**Crystals that contain hafnium and their elastic constant C12, maximum zone-centre phonon frequency without LO shift, minimum optical phonon frequency and elastic constant C13**

The elastic constant C12, maximum zone-centre phonon frequency without LO shift, minimum optical phonon frequency and elastic constant C13 given below for 7 crystals that contain hafnium were obtained from PET-OMAD-S calculations performed with UPET 0.3.1.

```
crystal             C12 (GPa)  max. phonon at Γ, no LO shift (cm⁻¹)  min. optical phonon at Γ (cm⁻¹)  C13 (GPa)
Hf2Rh (I4/mcm)          135.2                                 210.8                               67      92.53
ZrHf3Mo8 (R3m)          151.2                                 327.1                               78     148.47
Hf3As2S3 (P-62m)         99.7                                 394.9                               68      33.05
HfTaWN3 (P3m1)          226.7                                 607.7                              101     304.74
ZrHf4C5 (R-3m)          110.5                                 665.5                               81     137.90
HfTa4C5 (R-3m)          162.7                                 689.3                               78     210.30
Hf2Si4Ge3C3 (P3m1)       76.1                                 709.2                               35      97.00
```

Across the table, the minimum optical phonon frequency is highest for HfTaWN3 (101 cm⁻¹) and lowest for Hf2Si4Ge3C3 (35 cm⁻¹). There is a broad tendency for the minimum optical phonon frequency to increase with the elastic constant C13: entries with a higher elastic constant C13 mostly show a higher minimum optical phonon frequency. A comparison of Hf2Si4Ge3C3 and Hf3As2S3 runs against this tendency. Hf2Si4Ge3C3 has the higher elastic constant C13 of the two (97.00 GPa against 33.05 GPa), while its minimum optical phonon frequency (35 cm⁻¹) is lower than that of Hf3As2S3 (68 cm⁻¹).